Point defects in crystals that contain caesium compared by maximum atomic spin moment and gap between filled and empty levels

Tabulated are calculated maximum atomic spin moment and gap between filled and empty levels (PBE0@PBE, GPAW) for 6 point defects in crystals that contain caesium. The calculations use structures previously relaxed with r2SCAN.

```
crystal      crystal structure                        defect  max. spin moment of an atom (μB)  gap between filled and empty levels (eV)
Cs2TeCl6                 Fm-3m  Cl vacancy, cell of 35 atoms                             0.288                                      2.28
CsClO3                  P2_1/m                        25% Se                             0.145                                      2.95
Cs2Al2As2O7               Imm2     N-doped, cell of 26 atoms                             0.279                                      3.30
Cs2SiF6                  Fm-3m   F vacancy, cell of 35 atoms                             0.220                                      3.36
CsSbP2O8                   P-3   P vacancy, cell of 35 atoms                             0.355                                      3.70
Cs3TaO8                  I-42m     N-doped, cell of 24 atoms                             0.242                                      4.16
```

Among these crystals, N-doped Cs3TaO8 shows the largest gap between filled and empty levels and the Cl vacancy in Cs2TeCl6 the smallest, with 4.16 eV and 2.28 eV. Here the gap between filled and empty levels does not follow the maximum atomic spin moment in any evident way.